The values in this table are calculated minimum direct gaps for 9 crystals that contain tellurium, obtained with HSE06 as implemented in the unnamed plane-wave code. All calculations use crystal structures relaxed previously with rVV10. No calculation is needed for the mean atomic mass, which follows from the formula.

```
crystal   structure  mean atomic mass (u)  minimum direct gap (eV)
Sc4GeTe7      P-3m1                    95                    1.801
GeTe            R3m                   100                    1.170
Sb2TeSe        P3m1                   113                    0.231
MoTe2           R3m                   117                    1.456
MoTe2      P6_3/mmc                   117                    1.385
W4Te5S3        P3m1                   122                    0.730
WTeSe        P6_3mc                   130                    1.641
WTe2       P6_3/mmc                   146                    1.350
PbTe      rock salt                   167                    1.260
```

The minimum direct gap is largest for Sc4GeTe7 (1.801 eV) and smallest for Sb2TeSe (0.231 eV). Sorting the crystals by mean atomic mass reveals no clear pattern in the minimum direct gap.